# Calculated minimum optical phonon frequency, formation energy and maximum zone-centre phonon frequency without LO shift of crystals that contain platinum

The minimum optical phonon frequency, formation energy and maximum zone-centre phonon frequency without LO shift of 14 crystals that contain platinum in this table come from PBE+D3(BJ) calculations in the unnamed plane-wave code.

```
crystal	structure	min. optical phonon at Γ (cm⁻¹)	formation energy (eV/atom)	max. phonon at Γ, no LO shift (cm⁻¹)
HfPtTe4	P2/m	-80.05	-0.47	170
PtTe2	CdI2 type	103.20	-0.39	170
HfPt3S8	C2/m	-62.40	-0.70	341
PtS2	CdI2 type	292.52	-0.48	331
NbPtSe4	P2/m	-127.13	-0.44	241
TaPtS4	P2/m	-106.74	-0.68	346
ZrPtSe4	P2/m	-115.61	-0.76	241
NbPtTe4	P2/m	-72.51	-0.24	213
PtSe2	CdI2 type	159.67	-0.38	216
PtSnTe4	P3m1	30.97	-0.25	174
TiPtSe2S2	Pm	95.98	-0.80	373
HfPt2Te6	C2/m	-43.16	-0.44	175
HfPtSe4	P2/m	-85.16	-0.76	223
ZrPtS4	P2/c	-41.72	-0.98	340
```

The highest formation energy belongs to NbPtTe4 (-0.24 eV/atom), the lowest to ZrPtS4 (-0.98 eV/atom). Crystals with a higher maximum zone-centre phonon frequency without LO shift mostly have a lower formation energy.

PtSe2 does not fit this trend. Its maximum zone-centre phonon frequency without LO shift is higher than that of HfPtTe4 (216 cm⁻¹ against 170 cm⁻¹), yet its formation energy is higher (-0.38 eV/atom against -0.47 eV/atom). TaPtS4 and ZrPtS4 match in maximum zone-centre phonon frequency without LO shift (346 cm⁻¹ against 340 cm⁻¹) but not in formation energy (-0.68 eV/atom against -0.98 eV/atom).

Imaginary phonon frequencies appear in the table with a minus sign. Their presence means the structure cannot be stable in this form.